Point defects in crystals that contain barium: calculated maximum gap near the Fermi level and maximum atomic spin moment

The values in the table were obtained from r2SCAN calculations in VASP 6.6.1 and cover the maximum gap near the Fermi level and maximum atomic spin moment of 11 point defects in crystals that contain barium. Structural relaxation had been carried out earlier with PBE, and the relaxed structures were used as given.

```
crystal	crystal structure	defect	max. gap near the Fermi level (eV)	max. spin moment of an atom (μB)
BaMgCl2F2	Cm	Se-doped, cell of 24 atoms	3.45	0.5
Ba2ZrHfO6	P4/mmm	16.7% Cl	1.89	0.1
BaSnO3	Cmmm	Ba vacancy, −1.2% biaxial strain in the (110) plane, cell of 29 atoms	1.07	0.1
Ba3ZrSnO7	I4mm	Ba vacancy (site 1 of 3), cell of 23 atoms	3.08	0.3
BaZrO3	R-3m	14.3% Bi, −2% biaxial strain in the (111) plane	1.77	0.2
BaI2	P-62m	16.7% Se	1.98	0.4
Ba2ScTaO6	Amm2	8.33% P	0.87	0.4
Ba2SnPbO6	C2/m	Ba vacancy, cell of 29 atoms	1.33	0.2
Ba2CaMoO6	I4/m	Mo vacancy, cell of 39 atoms	1.12	0.8
BaClF	P4/nmm	Te-doped, cell of 24 atoms	3.55	0.5
BaF2	fluorite	25% Cs	6.86	0.1
```

Comparing the maximum atomic spin moment with the maximum gap near the Fermi level gave no clear pattern for the crystals in the table.